Calculated with SCAN in VASP 6.6.1, the gap between filled and empty levels and maximum atomic spin moment of 9 point defects in crystals that contain magnesium are collected in the table below. Before these calculations, all structures were relaxed using PBE.

```
crystal     crystal structure                                                                 defect  gap between filled and empty levels (eV)  max. spin moment of an atom (μB)
Mg4NbAlO8                 I-4                                           Mg vacancy, cell of 27 atoms                                      0.90                              0.68
Mg2GeO4                 P-3m1                                              N-doped, cell of 28 atoms                                      0.00                              0.54
MgSiO3                   C2/m                                             Ga-doped, cell of 30 atoms                                      0.00                              0.40
MgF2                 P4_2/mnm                                       H interstitial, cell of 25 atoms                                      3.23                              0.37
SrMg2N2                 P-3m1                                              C-doped, cell of 30 atoms                                      0.00                              0.33
Mg4Si3SnN8                 C2                      Mg-on-Si antisite (site 2 of 2), cell of 32 atoms                                      0.00                              0.32
MgZnO2                     Cm  Mg vacancy, −2% biaxial strain in the (10-10) plane, cell of 31 atoms                                      0.00                              0.30
MgTe                 wurtzite                                           Mg vacancy, cell of 35 atoms                                      0.00                              0.23
Mg4Te3Se                   Cm                                      Cu interstitial, cell of 33 atoms                                      0.02                              0.16
```

In this set, knowing the maximum atomic spin moment of a crystal says little about its gap between filled and empty levels. Of all entries, the Mg vacancy in Mg4NbAlO8 has the largest maximum atomic spin moment at 0.68 μB, while the Cu interstitial in Mg4Te3Se has the smallest at 0.16 μB. Of the crystals in the table, 4 contain oxygen. Their mean maximum atomic spin moment is 0.48 μB, compared with 0.28 μB for the remainder.